**Calculation results for crystals of space group P3m1, mean nearest-neighbour distance and density**

VASP was used with PBEsol to calculate the mean nearest-neighbour distance and density of 14 crystals of space group P3m1. The table gives the results. The mean atomic mass comes from the formula alone. No calculation is needed for it.

| crystal | mean atomic mass (u) | mean nearest-neighbour distance (Å) | density (g/cm³) |
|---|---|---|---|
| Fe2NiAg | 70 | 2.515 | 9.2 |
| Zn5HgTe5Se | 104 | 2.604 | 6.1 |
| Ti2Ta2CN | 81 | 2.123 | 10.3 |
| MnMoH | 51 | 1.906 | 9.1 |
| TaNb3Ni8 | 77 | 2.471 | 10.3 |
| AlIn3P2N2 | 58 | 2.233 | 5.1 |
| AlGaInSb3 | 96 | 2.699 | 5.2 |
| AlInSb4N6 | 59 | 2.092 | 5.8 |
| VMo7N8 | 52 | 2.118 | 9.0 |
| Ta5MoC3N3 | 90 | 2.185 | 14.1 |
| Al6CoRu3 | 52 | 2.471 | 5.9 |
| AgAu2Sn2 | 148 | 2.786 | 11.3 |
| CaHfS3 | 63 | 2.591 | 4.9 |
| In5BP2N4 | 59 | 2.075 | 5.9 |

Crystals with a higher mean atomic mass mostly have a larger mean nearest-neighbour distance as well. Ta5MoC3N3 and CaHfS3 break the tendency. With 90 u, the mean atomic mass of Ta5MoC3N3 is higher than the 63 u of CaHfS3. Its mean nearest-neighbour distance, 2.185 Å, is smaller than the 2.591 Å of CaHfS3.

Another counterexample is Ti2Ta2CN compared with Al6CoRu3. Ti2Ta2CN has the higher mean atomic mass (81 u vs. 52 u). Its mean nearest-neighbour distance is smaller (2.123 Å vs. 2.471 Å). The mean nearest-neighbour distance is largest for AgAu2Sn2 and smallest for MnMoH. The values are 2.786 Å and 1.906 Å.